For this table I ran GPAW 26.7.0 with HSE06@PBE on 10 crystals that contain carbon and took their band gaps from the output. The structures themselves come from an earlier relaxation with PBE. Unlike the other columns, the mean atomic mass needs no calculation. The formula determines it.

| crystal | mean atomic mass (u) | band gap (eV) |
|---|---|---|
| GeC2N4 (Pn-3m) | 22 | 5.7 |
| Ge3Pb2C5 (C2) | 69 | 1.7 |
| Si4SnC5 (I-4m2) | 29 | 2.0 |
| CO2 (R32) | 15 | 8.2 |
| Rb3Ag2AuC6N6 (P-1) | 46 | 4.5 |
| Si4GeC5 (I-4m2) | 25 | 2.3 |
| NbTlC2 (P6_3mc) | 80 | 0.8 |
| SnCO4 (Cc) | 32 | 3.4 |
| Ga2CS (P3m1) | 46 | 1.9 |
| Al4C3 (R-3m) | 21 | 2.3 |

CO2 comes out on top in band gap at 8.2 eV, while NbTlC2 sits at the bottom with 0.8 eV. Where the mean atomic mass is higher, the band gap is mostly smaller. One case that goes against this is Rb3Ag2AuC6N6 and Si4SnC5: Rb3Ag2AuC6N6 has the higher mean atomic mass of the two (46 u against 29 u), yet its band gap of 4.5 eV is larger than the 2.0 eV of Si4SnC5.